Calculated minimum optical phonon frequency, volume per atom and density of crystals that contain cadmium

For 6 crystals that contain cadmium, minimum optical phonon frequency, volume per atom and density were calculated with PBE+D3 using VASP 6.6.1. The results are given below.

| crystal | structure | min. optical phonon at Γ (cm⁻¹) | volume per atom (Å³) | density (g/cm³) |
|---|---|---|---|---|
| CdF2 | fluorite | 208.64 | 13.60 | 6.12 |
| ZnCdO2 | P3m1 | 64.65 | 14.44 | 6.03 |
| CdSe | wurtzite | 27.41 | 28.63 | 5.55 |
| Cd2TeS | P-4m2 | 37.52 | 29.77 | 5.36 |
| Cd2TeSe | P3m1 | 28.92 | 31.65 | 5.66 |
| CdHgTeSe | Pmm2 | 15.86 | 31.92 | 6.76 |

- The minimum optical phonon frequency ranges from 15.86 cm⁻¹ for CdHgTeSe to 208.64 cm⁻¹ for CdF2.
- Crystals with a larger volume per atom tend to have a lower minimum optical phonon frequency.
- Compared with CdSe, Cd2TeS has a larger volume per atom (29.77 Å³ against 28.63 Å³) but a higher minimum optical phonon frequency (37.52 cm⁻¹ against 27.41 cm⁻¹), contrary to the tendency.
- Of the crystals listed, 3 contain selenium. Their mean minimum optical phonon frequency is 24.06 cm⁻¹, against 103.60 cm⁻¹ for the others.